The table reports maximum atomic spin moments for 20 crystals of the CsCl type. These values were not measured but calculated, with SCAN in GPAW. The geometries used here had been obtained beforehand by relaxation with PBEsol. The mean atomic mass listed in the table is obtained from the formula alone, not from the calculations.

| crystal | mean atomic mass (u) | max. spin moment of an atom (μB) |
|---|---|---|
| TaCo | 119.9 | 1.6 |
| MnAl | 41.0 | 2.7 |
| FeCo | 57.4 | 3.0 |
| CoSi | 43.5 | 0.9 |
| CoAg | 83.4 | 2.0 |
| FeNi | 57.3 | 3.0 |
| MnPd | 80.7 | 4.0 |
| MnNi | 56.8 | 3.6 |
| CoPt | 127.0 | 2.2 |
| FePd | 81.1 | 3.2 |
| MnAu | 126.0 | 4.0 |
| MnHg | 127.8 | 4.0 |
| FeW | 119.8 | 2.1 |
| CoOs | 124.6 | 1.7 |
| CoPd | 82.7 | 2.1 |
| CoCu | 61.2 | 1.9 |
| MnGa | 62.3 | 3.3 |
| NbCo | 75.9 | 1.6 |
| InCo | 86.9 | 1.0 |
| FePt | 125.5 | 3.2 |

No clear relation between maximum atomic spin moment and mean atomic mass is apparent in this table.